Using CP2K 2026.2 with PBE, formation energy and density were computed for 16 crystals of space group P-6m2, and these values make up the table below. Unlike the other columns, the mean atomic mass comes from the chemical formula, not from the calculations.

```
crystal    formation energy (eV/atom)  mean atomic mass (u)  density (g/cm³)
MgZnO2                         −1.996                    30             4.33
Ti2NbSiC2                      −0.796                    40             5.37
ZrTiC2                         −0.761                    41             5.85
ZrTiSi2                        −0.685                    49             4.50
ZnCdO2                         −1.060                    52             6.13
GaInN2                          0.112                    53             6.38
Zr2SO                          −1.906                    58             6.30
HfNb5N6                        −1.231                    61             9.19
HfTiC2                         −0.814                    63             9.22
ZnAgSi                          0.261                    67             6.47
ZrTiGe2                        −0.610                    71             6.15
Sc4ZnPb                        −0.277                    75             5.54
Zr4AlIn                        −0.302                    84             6.45
BaV2PbSe6                      −0.840                    92             6.05
TaW2N3                         −0.533                    98            15.68
In2Ni3Au                       −0.107                   100             9.67
```

At the top of the range stands TaW2N3, with a density of 15.68 g/cm³. At the bottom stands MgZnO2, with 4.33 g/cm³. Density and mean atomic mass tend to move together here, a higher density mostly coming with a higher mean atomic mass. Against the tendency, GaInN2 combines a higher density than Sc4ZnPb (6.38 g/cm³ against 5.54 g/cm³) with a mean atomic mass that is lower (53 u against 75 u). Although its atoms are heavier, Sc4ZnPb is the less dense of the two. The reason is that they take up more room: the volume per atom is 22.61 Å³ for Sc4ZnPb against 13.82 Å³ for GaInN2, and density is the mean atomic mass divided by the volume per atom. Another exception appears with HfNb5N6 and BaV2PbSe6: HfNb5N6 has the higher density (9.19 g/cm³ against 6.05 g/cm³), yet its mean atomic mass is lower than that of BaV2PbSe6 (61 u against 92 u). Since density is mean atomic mass over volume per atom, the volume term decides here. The atoms of BaV2PbSe6 occupy 25.25 Å³ each, those of HfNb5N6 only 10.95 Å³, so BaV2PbSe6 is the less dense of the two despite its heavier atoms. Moving one element down its group yields ZrTiC2 5.85 g/cm³, ZrTiSi2 4.50 g/cm³, ZrTiGe2 6.15 g/cm³, but the density does not rise or fall consistently along it. Similar density does not guarantee similar mean atomic mass, as GaInN2 (6.38 g/cm³, 53 u) and Zr4AlIn (6.45 g/cm³, 84 u) show.

Volumes from PBE are usually slightly larger than measured ones, which makes the densities slightly too low.